Table of distance to the site's neighbours and density of states near the Fermi level for point defects in crystals that contain palladium

Below are 11 point defects in crystals that contain palladium. For each one, VASP calculations at the r2SCAN level give the distance to the site's neighbours and density of states near the Fermi level shown.

| crystal | crystal structure | defect | mean distance to neighbours (Å) | DOS within 0.4 eV of the Fermi level (states/eV per atom) |
|---|---|---|---|---|
| BaPd5 | P6/mmm | Cs-doped, cell of 36 atoms | 3.45 | 0.871 |
| Ti2Pd | I4/mmm | Hf-doped, cell of 27 atoms | 2.97 | 0.690 |
| Pd3Se4 | I4_1/amd | Te-doped, cell of 28 atoms | 2.63 | 0.498 |
| CaPd2Ge2 | I4/mmm | Bi-doped, −1.5% biaxial strain in the (001) plane, cell of 25 atoms | 2.76 | 0.481 |
| PdBi | NiAs type | 25% Sb | 2.80 | 0.454 |
| SrPd2As2 | I4/mmm | La-doped, cell of 25 atoms | 3.35 | 0.395 |
| Co2PdSi6 | P-3m1 | Mo-doped, cell of 36 atoms | 2.53 | 0.259 |
| PdPtSi2 | Pmn2_1 | 12.5% Co | 2.58 | 0.249 |
| Al3Pd2 | P-3m1 | Ga-doped, cell of 30 atoms | 2.57 | 0.223 |
| NaPd3O4 | Pm-3n | Hf-doped, cell of 32 atoms | 2.25 | 0.201 |
| PdAs2 | Pa-3 | Pt-doped, cell of 24 atoms | 2.51 | 0.192 |

You can see a tendency for the density of states near the Fermi level to be higher where the distance to the site's neighbours is larger. La-doped SrPd2As2 and Te-doped Pd3Se4 go against the tendency. The distance to the site's neighbours of La-doped SrPd2As2 is larger (3.35 Å, compared with 2.63 Å), and still its density of states near the Fermi level is lower: 0.395 states/eV per atom compared with 0.498 states/eV per atom.